For 18 crystals that contain tin, the density of states near the Fermi level, mean nearest-neighbour distance and formation energy were calculated with PBE, using CP2K, and are given in the following table.

```json
[
  {"crystal": "Ni5PdSn2", "structure": "Pmm2", "DOS within 0.2 eV of the Fermi level (states/eV per atom)": 0.7, "mean nearest-neighbour distance (Å)": 2.59, "formation energy (eV/atom)": -0.12},
  {"crystal": "HfSnS4", "structure": "R-3m", "DOS within 0.2 eV of the Fermi level (states/eV per atom)": 0.6, "mean nearest-neighbour distance (Å)": 2.67, "formation energy (eV/atom)": -0.68},
  {"crystal": "CdSnTe3", "structure": "R3m", "DOS within 0.2 eV of the Fermi level (states/eV per atom)": 0.6, "mean nearest-neighbour distance (Å)": 3.02, "formation energy (eV/atom)": -0.18},
  {"crystal": "Y2PtSnO6", "structure": "R-3", "DOS within 0.2 eV of the Fermi level (states/eV per atom)": 0.6, "mean nearest-neighbour distance (Å)": 2.18, "formation energy (eV/atom)": -1.96},
  {"crystal": "Ni3PdSi2Sn2", "structure": "Pm", "DOS within 0.2 eV of the Fermi level (states/eV per atom)": 0.5, "mean nearest-neighbour distance (Å)": 2.39, "formation energy (eV/atom)": -0.30},
  {"crystal": "InCuSn2", "structure": "P-6m2", "DOS within 0.2 eV of the Fermi level (states/eV per atom)": 0.5, "mean nearest-neighbour distance (Å)": 2.80, "formation energy (eV/atom)": 0.09},
  {"crystal": "CuPd3Sn2", "structure": "Immm", "DOS within 0.2 eV of the Fermi level (states/eV per atom)": 0.4, "mean nearest-neighbour distance (Å)": 2.72, "formation energy (eV/atom)": -0.26},
  {"crystal": "VSi4SnC4", "structure": "Imm2", "DOS within 0.2 eV of the Fermi level (states/eV per atom)": 0.4, "mean nearest-neighbour distance (Å)": 2.01, "formation energy (eV/atom)": 0.31},
  {"crystal": "CuAgSn2", "structure": "P-6m2", "DOS within 0.2 eV of the Fermi level (states/eV per atom)": 0.4, "mean nearest-neighbour distance (Å)": 2.71, "formation energy (eV/atom)": 0.06},
  {"crystal": "LuPtSn", "structure": "P-62m", "DOS within 0.2 eV of the Fermi level (states/eV per atom)": 0.4, "mean nearest-neighbour distance (Å)": 2.87, "formation energy (eV/atom)": -0.99},
  {"crystal": "TiNbSn2O6", "structure": "P4/mmm", "DOS within 0.2 eV of the Fermi level (states/eV per atom)": 0.3, "mean nearest-neighbour distance (Å)": 2.15, "formation energy (eV/atom)": -2.02},
  {"crystal": "GeSn2C2", "structure": "R3m", "DOS within 0.2 eV of the Fermi level (states/eV per atom)": 0.3, "mean nearest-neighbour distance (Å)": 2.11, "formation energy (eV/atom)": 0.78},
  {"crystal": "Si3Ge3SnC", "structure": "Pmm2", "DOS within 0.2 eV of the Fermi level (states/eV per atom)": 0.2, "mean nearest-neighbour distance (Å)": 2.24, "formation energy (eV/atom)": 0.30},
  {"crystal": "GeSn2C", "structure": "P6_3mc", "DOS within 0.2 eV of the Fermi level (states/eV per atom)": 0.2, "mean nearest-neighbour distance (Å)": 2.37, "formation energy (eV/atom)": 0.72},
  {"crystal": "CdSnO2", "structure": "P4/mmm", "DOS within 0.2 eV of the Fermi level (states/eV per atom)": 0.1, "mean nearest-neighbour distance (Å)": 2.48, "formation energy (eV/atom)": -0.82},
  {"crystal": "Si3Ge3Sn4", "structure": "R3m", "DOS within 0.2 eV of the Fermi level (states/eV per atom)": 0.1, "mean nearest-neighbour distance (Å)": 2.57, "formation energy (eV/atom)": 0.15},
  {"crystal": "Ca2SnPbO6", "structure": "P4/mmm", "DOS within 0.2 eV of the Fermi level (states/eV per atom)": 0.0, "mean nearest-neighbour distance (Å)": 2.23, "formation energy (eV/atom)": -1.64},
  {"crystal": "Ge9Sn", "structure": "Imm2", "DOS within 0.2 eV of the Fermi level (states/eV per atom)": 0.0, "mean nearest-neighbour distance (Å)": 2.52, "formation energy (eV/atom)": 0.02}
]
```

The density of states near the Fermi level gives no reliable indication of the formation energy in this set. Of the crystals listed, 4 contain oxygen. Their mean formation energy is -1.61 eV/atom, while that of the others is -0.01 eV/atom.